Listed here are the electronic permittivity, static permittivity and band gap of 8 crystals that contain strontium, each value calculated with PBEsol in VASP.

```
crystal     structure  electronic relative permittivity  static relative permittivity  band gap (eV)
SrAsH             R3m                              8.09                         13.84            0.4
Ba3SrTe4        Pm-3m                              6.28                         13.12            1.5
Sr2TiGeO6       Fm-3m                              5.15                         37.86            2.8
BaSr2S3         P-3m1                              4.98                         12.53            2.1
Sr2TiSnO6       Fm-3m                              4.93                         49.22            3.2
Sr2NbAlO6       Fm-3m                              4.64                         27.01            3.0
Sr2SnO4          Cmce                              3.98                         21.84            3.0
Cs2SrV4O12     P4/mmm                              3.33                          8.14            2.6
```

- The band gap ranges from 0.4 eV for SrAsH to 3.2 eV for Sr2TiSnO6.
- In most pairs of crystals, the one with the higher static permittivity also has the larger band gap.
- I note SrAsH and Cs2SrV4O12 as one departure from the rule. The static permittivity of SrAsH (13.84) is higher than that of Cs2SrV4O12 (8.14), and still its band gap, 0.4 eV, is smaller than 2.6 eV.
- Separating out the 5 crystals that contain oxygen gives a mean band gap of 2.9 eV for them and 1.3 eV for the rest.

I expect the band gaps from PBEsol to be smaller than measured ones, as is usual for this method.